Calculated values of formation energy and Young's modulus for crystals that contain carbon

The table below lists the formation energy and Young's modulus of 10 crystals that contain carbon. All values were calculated with SevenNet-0 in SevenNet 0.13.0.

```
crystal            formation energy (eV/atom)  Young's modulus (GPa)
Si3GeSn2C4 (P3m1)                        0.25                  83.32
Ag4GeCS6 (Cm)                           -0.02                   9.84
NaAuC2N2 (R-3)                          -0.11                  22.14
NbSi6C7 (R3m)                           -0.22                 264.12
WMoSiC (P31m)                           -0.22                 184.89
TaNbC (R3m)                             -0.57                 182.28
TiMo2CN2 (P-6m2)                        -0.64                 268.03
Hf6C5N (P-3m1)                          -1.16                 355.49
Hf3TiC3N (R3m)                          -1.19                 336.71
Ti6CN5 (C2/m)                           -1.67                 388.02
```

The Young's modulus is highest for Ti6CN5 (388.02 GPa). It is lowest for Ag4GeCS6 (9.84 GPa). As a rule, a higher formation energy goes with a lower Young's modulus, though the rule need not hold for every pair.

Compare NbSi6C7 with TaNbC. The formation energy is -0.22 eV/atom for NbSi6C7 and -0.57 eV/atom for TaNbC. The Young's modulus, however, is 264.12 GPa for NbSi6C7 and 182.28 GPa for TaNbC, so it is higher for NbSi6C7. For the 3 crystals that contain titanium, the mean Young's modulus is 330.92 GPa. It is 157.44 GPa for all other crystals.